## Calculated bulk modulus and volume per atom of crystals that contain bismuth

The bulk modulus and volume per atom of 7 crystals that contain bismuth were calculated with PBE+D3 in CP2K and are listed below.

| crystal | structure | bulk modulus (GPa) | volume per atom (Å³) |
|---|---|---|---|
| BiTe | P-3m1 | 36 | 34.8 |
| AlGa2BiAs2 | I-4m2 | 55 | 26.2 |
| NaLaBiI | P4/mmm | 35 | 34.8 |
| CaBi3 | Cu3Au type | 45 | 30.7 |
| Lu2BiAs | R-3m | 68 | 26.0 |
| Bi4PBrO4 | C2/m | 51 | 19.8 |
| AlInBiAs | Pmm2 | 47 | 30.7 |

Bulk modulus and volume per atom mostly run opposite: a higher bulk modulus usually means a smaller volume per atom. Counterexample: AlGa2BiAs2 and Bi4PBrO4. Bulk modulus: 55 GPa and 51 GPa. Volume per atom: 26.2 Å³ and 19.8 Å³. So AlGa2BiAs2 has the higher bulk modulus and yet the larger volume per atom.